# A table of formation energy, longitudinal speed of sound and transverse speed of sound for crystals of space group Pm

The table lists the formation energy, longitudinal speed of sound and transverse speed of sound of 14 crystals of space group Pm, which I calculated with PET-MAD-S 1.6 in UPET.

| crystal | formation energy (eV/atom) | longitudinal speed of sound (km/s) | transverse speed of sound (km/s) |
|---|---|---|---|
| Bi4SeS3I4 | -0.583 | 2.0 | 1.1 |
| Cs3RbBa4I12 | -2.130 | 2.1 | 1.1 |
| GaAuAsP | -0.054 | 3.8 | 1.7 |
| Pd2Te2SeS | -0.313 | 3.4 | 1.8 |
| Na8Tl2Br2ClF7 | -2.366 | 3.3 | 1.9 |
| ZrHfTaSi | -0.273 | 4.3 | 2.1 |
| In8Sb3P5 | -0.269 | 4.1 | 2.2 |
| Hf2Ge3SnN8 | -0.525 | 4.9 | 2.4 |
| Pt2WMo | -0.201 | 4.8 | 2.5 |
| Al2InSbN4 | -0.560 | 5.9 | 2.6 |
| Al2Ga4In2As5N3 | -0.309 | 5.2 | 2.9 |
| ZrHf3SiCN2 | -1.199 | 5.8 | 3.3 |
| Zr4GeP7 | -1.031 | 6.5 | 3.8 |
| Si2SnN4 | -0.625 | 7.6 | 4.2 |

Split by whether they contain nitrogen, the crystals give mean transverse speeds of sound of 3.1 km/s (the 5 that do) and 2.0 km/s (the rest). Crystals with a higher longitudinal speed of sound mostly have a higher transverse speed of sound as well. Compared with Na8Tl2Br2ClF7, GaAuAsP has a higher longitudinal speed of sound (3.8 km/s against 3.3 km/s) and still a transverse speed of sound that is lower (1.7 km/s against 1.9 km/s).